# Calculated effective electron mass and minimum direct gap for crystals that contain lead

Here are 7 crystals that contain lead with their effective electron mass and minimum direct gap. The values were calculated with rVV10, using Quantum ESPRESSO. The mean atomic mass is not a result of the calculations. It follows directly from the formula.

```
crystal            mean atomic mass (u)  electron mass (mₑ)  minimum direct gap (eV)
HgPbS2 (P3m1)                       118                0.18                      0.7
PbAs2Te2O2 (R-3m)                    92                0.07                      0.5
Pb4TeSeS2 (Pm)                      137                0.26                      0.4
CdPbPF (P4/nmm)                      92                0.25                      1.0
SnPb5O6 (Pm)                        104                0.30                      1.6
PbBi2Te4 (R-3m)                     162                0.10                      0.4
ZnPb2F6 (I4/mmm)                     66                0.83                      4.1
```

- ZnPb2F6 has the largest effective electron mass in the table, at 0.83 mₑ. The smallest effective electron mass belongs to PbAs2Te2O2, at 0.07 mₑ.
- There is a tendency for a larger effective electron mass to go with a larger minimum direct gap. It is a tendency, not a strict rule.
- An example that does not fit is Pb4TeSeS2, whose effective electron mass of 0.26 mₑ is larger than the 0.18 mₑ of HgPbS2, while its minimum direct gap, at 0.4 eV, is smaller than the 0.7 eV of HgPbS2.